Computed density and maximum zone-centre phonon frequency without LO shift for crystals of two elements

Listed below are the density and maximum zone-centre phonon frequency without LO shift of 10 crystals of two elements, as calculated with PBEsol using the unnamed plane-wave code.

```
crystal     structure  density (g/cm³)  max. phonon at Γ, no LO shift (cm⁻¹)
MnNi3      Cu3Au type              8.9                                   301
ZnNi        CsCl type              9.0                                   252
Ni3Sn           Fm-3m              9.8                                   240
Ag3Pt          I4/mmm             13.4                                   190
Mg2Sb    antifluorite              3.5                                   187
MgCd        CsCl type              5.5                                   184
ThAu2          P6/mmm             15.8                                   146
Au5Sn             R32             17.1                                   142
AgI          wurtzite              5.8                                   124
In2Cd    antifluorite              7.2                                   120
```

For the crystals in the table, the maximum zone-centre phonon frequency without LO shift gives no clear indication of the density. The highest density in the table is found for Au5Sn, at 17.1 g/cm³, and the lowest for Mg2Sb, at 3.5 g/cm³.